# Change in volume per atom and distance to the site's neighbours of point defects in crystals that contain carbon

This table holds the change in volume per atom and distance to the site's neighbours of 11 point defects in crystals that contain carbon. The numbers come from PET-OMat-S calculations run in UPET 0.3.1.

| crystal | crystal structure | defect | change in volume (%) | mean distance to neighbours (Å) |
|---|---|---|---|---|
| SnC7 | P-43m | Sb-doped, cell of 32 atoms | 0.04 | 1.9536 |
| Si2GeC | R3m | Al-doped, cell of 32 atoms | 0.36 | 2.1172 |
| TaNbC2 | P4/mmm | Cr-doped, cell of 32 atoms | -1.04 | 2.1892 |
| Ti3AlC2 | P6_3/mmc | 8.33% B | 0.79 | 2.1907 |
| Hf4Ti2C3N3 | C2/m | 11.1% B | 0.61 | 2.2470 |
| Hf2TiCN2 | P3m1 | 25% Zr | 0.71 | 2.3064 |
| ZrNbCN | P3m1 | 11.1% O | 0.16 | 2.3404 |
| Ge3C | P-4m2 | Al-doped, cell of 32 atoms | 4.64 | 2.3984 |
| V2InC | P6_3/mmc | 25% Cl, +1.5% biaxial strain in the (0001) plane | 5.71 | 2.5634 |
| ZnSnSeC | I2_12_12_1 | 12.5% As | -0.22 | 2.5692 |
| Ti2AlC | P6_3/mmc | 12.5% Ge | -0.60 | 2.9622 |

The change in volume per atom is largest for V2InC with 25% Cl (5.71 %) and smallest for Cr-doped TaNbC2 (-1.04 %). Plot distance to the site's neighbours against change in volume per atom for these crystals. The points show no clear pattern.